# Density, mean nearest-neighbour distance and isotopically pure lattice thermal conductivity at 300 K across a set of crystals that contain gallium

Using PET-OMat-S in UPET, density, mean nearest-neighbour distance and isotopically pure lattice thermal conductivity at 300 K were calculated for 6 crystals that contain gallium, and the table gives the results. Unlike the other columns, the mean atomic mass comes from the formula, not from the calculations.

```
crystal      structure  density (g/cm³)  mean nearest-neighbour distance (Å)  lattice thermal conductivity at 300 K, single isotopes (W/(m K))  mean atomic mass (u)
AlGa2In2P5       I-4m2             3.99                                 2.43                                                                31                    55
AlGa2As2P        I-4m2             4.23                                 2.44                                                                34                    58
MgGa2Se4         I-42m             4.36                                 2.48                                                                 9                    69
Al3GaIn2As6       P3m1             4.50                                 2.52                                                                15                    69
AlGa2BN4         P-42m             4.93                                 1.76                                                                74                    29
ZnGa2O4         spinel             5.89                                 2.01                                                                18                    38
```

The mean nearest-neighbour distance and the mean atomic mass tend to rise together: a crystal whose mean nearest-neighbour distance is larger usually has a higher mean atomic mass. The mean nearest-neighbour distance is largest for Al3GaIn2As6 (2.52 Å) and smallest for AlGa2BN4 (1.76 Å).